Films with (10-10) faces: maximum atomic spin moment, density of states near the Fermi level and work function

Below are maximum atomic spin moment, density of states near the Fermi level and work function for 7 films with (10-10) faces. The values come from LDA calculations run in SIESTA.

| crystal | crystal structure | film | max. spin moment of an atom (μB) | DOS within 0.2 eV of the Fermi level (states/eV per atom) | work function (eV) |
|---|---|---|---|---|---|
| CrPtBiSb(10-10) | – | 7 Å, Bi at the surface | 3.130 | 0.546 | 4.42 |
| MnPdGe(10-10) | P-62m | 4.0 Å | 3.643 | 0.652 | 4.70 |
| Cr3Te2S(10-10) | – | 10 Å, S at the surface | 3.623 | 0.721 | 4.73 |
| CrPtSb2(10-10) | – | 7 Å, Sb at the surface | 3.111 | 0.511 | 4.81 |
| CrPtSbAs(10-10) | – | 7 Å, As at the surface | 3.098 | 0.536 | 5.00 |
| CrPtSbP(10-10) | – | 7 Å, P at the surface | 3.004 | 0.614 | 5.04 |
| NiPd(10-10) | R-3m | 4.6 Å | 0.917 | 1.720 | 5.23 |

Work function and maximum atomic spin moment tend to move in opposite directions. A larger work function usually comes with a smaller maximum atomic spin moment. The tendency does not always hold. For MnPdGe(10-10), the work function is larger than for CrPtBiSb(10-10) (4.70 eV against 4.42 eV), and still its maximum atomic spin moment is larger (3.643 μB against 3.130 μB).